Crystals of three elements and their net spin moment per atom, volume per atom and formation energy

Calculations with PBE+U, run in VASP, provide the net spin moment per atom, volume per atom and formation energy of the 7 crystals of three elements listed below. The mean atomic mass is not a result of the calculations but follows directly from the chemical formula.

| crystal | structure | net moment per atom (μB) | mean atomic mass (u) | volume per atom (Å³) | formation energy (eV/atom) |
|---|---|---|---|---|---|
| Mn4SiO7 | P6_3 | 0.000 | 29.99 | 11.78 | −2.323 |
| Ca4Fe9O17 | C2 | 0.467 | 31.16 | 12.17 | −2.152 |
| AlFe2F9 | P-3m1 | 0.000 | 25.80 | 13.84 | −3.071 |
| Na6MnO4 | P6_3mc | 0.455 | 23.35 | 14.18 | −1.559 |
| Eu2PdSi3 | P6/mmm | 0.000 | 82.43 | 22.46 | −0.679 |
| Gd2InRu | P6_3cm | 3.630 | 132.60 | 24.18 | −0.320 |
| Gd4InCo | F-43m | 4.919 | 133.79 | 26.80 | −0.249 |

At the upper end of the range of volumes per atom stands Gd4InCo with 26.80 Å³, and at the lower end Mn4SiO7 with 11.78 Å³. As a rule, those crystals whose formation energy is higher also have a volume per atom that is larger.

An exception is Mn4SiO7 compared with AlFe2F9. Its formation energy is higher: −2.323 eV/atom versus −3.071 eV/atom. Its volume per atom is smaller: 11.78 Å³ versus 13.84 Å³. Splitting the table into the 3 crystals that contain oxygen and the remainder gives mean volumes per atom of 12.71 Å³ and 21.82 Å³, respectively.